## Calculated density, volume per atom and formation energy, crystals that contain lanthanum

Here we collect density, volume per atom and formation energy of 17 crystals that contain lanthanum, each value calculated with PW91 using SIESTA.

<table>
<tr><th>crystal</th><th>density (g/cm³)</th><th>volume per atom (Å³)</th><th>formation energy (eV/atom)</th></tr>
<tr><td>La12Mg2InPb (P1)</td><td>6.206</td><td>34.074</td><td>-0.15</td></tr>
<tr><td>La2BeAs2Te (P-6m2)</td><td>4.600</td><td>33.947</td><td>-0.88</td></tr>
<tr><td>La4Se3S2O2 (Amm2)</td><td>5.203</td><td>25.782</td><td>-2.22</td></tr>
<tr><td>La2AgAu4Pb (R-3m)</td><td>12.363</td><td>23.182</td><td>-0.56</td></tr>
<tr><td>LiLaAg2 (P4/mmm)</td><td>6.489</td><td>23.134</td><td>-0.13</td></tr>
<tr><td>La2AlAgAu4 (R-3m)</td><td>11.260</td><td>22.131</td><td>-0.59</td></tr>
<tr><td>Li3LaAg4 (Im-3m)</td><td>5.998</td><td>20.460</td><td>-0.07</td></tr>
<tr><td>LaVN2F2 (Imma)</td><td>4.232</td><td>16.732</td><td>-2.31</td></tr>
<tr><td>RbLaCuO3 (Imm2)</td><td>5.815</td><td>15.988</td><td>-1.90</td></tr>
<tr><td>LaTaPb2O6 (R-3)</td><td>8.682</td><td>15.880</td><td>-2.49</td></tr>
<tr><td>LaYO3 (R-3c)</td><td>5.822</td><td>15.733</td><td>-3.53</td></tr>
<tr><td>LaLuO3 (R-3c)</td><td>7.949</td><td>15.119</td><td>-3.52</td></tr>
<tr><td>La2Hf2O7 (Fd-3m)</td><td>7.799</td><td>14.454</td><td>-3.66</td></tr>
<tr><td>La2HfTiO7 (Imma)</td><td>6.736</td><td>13.809</td><td>-3.52</td></tr>
<tr><td>Ba2LaTi3O8 (P4/mmm)</td><td>5.985</td><td>13.578</td><td>-3.19</td></tr>
<tr><td>LaMg2TaO6 (R-3)</td><td>5.829</td><td>13.232</td><td>-3.09</td></tr>
<tr><td>SrLaNiO4 (Cmcm)</td><td>6.291</td><td>13.168</td><td>-2.51</td></tr>
</table>

We find no clear link between the density and the volume per atom for these crystals. We compute density as mean atomic mass over volume per atom. For a mass in u and a volume in Å³, the factor 1.6605 converts the result to g/cm³.

The 4 crystals that contain silver have a mean density of 9.027 g/cm³. The others average 6.242 g/cm³. The density spans from 4.232 g/cm³ for LaVN2F2 to 12.363 g/cm³ for La2AgAu4Pb. The density hardly separates La12Mg2InPb (6.206 g/cm³) from SrLaNiO4 (6.291 g/cm³). The volume per atom does, with 34.074 Å³ against 13.168 Å³.

With PW91, volumes are usually a little larger than measured, so densities are a little too low.